The formation energy and volume per atom of 14 crystals that contain tin were calculated with PET-OMAD-S, using UPET, and are given in the table. The mean atomic mass is fixed by the formula and is not a result of the runs.

```
crystal	structure	formation energy (eV/atom)	volume per atom (Å³)	mean atomic mass (u)
SnSe	zinc blende	-0.1251	36.650	98.84
Sn2Pb3Te4Se	I4mm	-0.3618	31.526	144.84
SiSn	R3m	0.1406	26.898	73.40
Cd2SiSnAs4	Ama2	-0.0612	25.935	83.91
BaSnS3	P6_3/mmc	-1.0961	25.163	70.44
Si2GeSn	R3m	0.1083	23.901	61.88
GeSn	NiAs type	0.1468	23.583	95.67
Si4GeSn	P3m1	0.0885	22.621	50.61
Si10Ge5Sn	P1	0.0367	21.532	47.67
Si5Sn3	I-42m	0.2834	19.616	62.07
Al3Sn	P6_3/mmc	0.1328	18.947	49.91
ZnAg6Sn	Pmm2	-0.0329	17.016	103.91
SnC	P6_3mc	0.7551	15.939	65.36
Si2GeSn2C3	R3m	0.3731	15.524	50.28
```

A larger volume per atom generally goes with a lower formation energy here, though not in every case. Compare SiSn and ZnAg6Sn. SiSn has a larger volume per atom (26.898 Å³ vs 17.016 Å³), but its formation energy is higher: 0.1406 eV/atom vs -0.0329 eV/atom. The largest volume per atom belongs to SnSe (36.650 Å³), the smallest volume per atom to Si2GeSn2C3 (15.524 Å³).